Calculations with PBE in VASP 6.6.1 gave maximum atomic spin moment and outward shift of the neighbours for 8 titanium vacancies in crystals that contain oxygen. The table collects the results.

| crystal | crystal structure | defect | max. spin moment of an atom (μB) | mean outward shift of neighbours (Å) |
|---|---|---|---|---|
| TiNbO4 | I-4m2 | Ti vacancy, cell of 29 atoms | 0.000 | 0.182 |
| NaTiSi2O6 | C2/c | Ti vacancy, cell of 39 atoms | 0.000 | 0.147 |
| BaTiO3 | R3m | Ti vacancy, −1.6% biaxial strain in the (0001) plane, cell of 34 atoms | 0.369 | 0.306 |
| NaTiO2 | R-3m | Ti vacancy, cell of 27 atoms | 0.428 | 0.192 |
| Sr2TiO4 | Fmmm | Ti vacancy, −2% biaxial strain in the (110) plane, cell of 34 atoms | 0.532 | 0.122 |
| Sr3Ti2O7 | I4/mmm | Ti vacancy, cell of 23 atoms | 0.621 | 0.098 |
| TiSiO4 | F-43m | Ti vacancy, cell of 23 atoms | 0.672 | 0.135 |
| TiO2 | Fd-3m | Ti vacancy, cell of 23 atoms | 0.678 | −0.008 |

The table shows a tendency. As the outward shift of the neighbours grows, the maximum atomic spin moment mostly falls. The tendency fails for the Ti vacancy in NaTiO2 and the Ti vacancy in NaTiSi2O6. The outward shift of the neighbours is 0.192 Å for the Ti vacancy in NaTiO2 and 0.147 Å for the Ti vacancy in NaTiSi2O6. The maximum atomic spin moment is 0.428 μB for the Ti vacancy in NaTiO2 and 0.000 μB for the Ti vacancy in NaTiSi2O6, so that of the Ti vacancy in NaTiO2 is larger.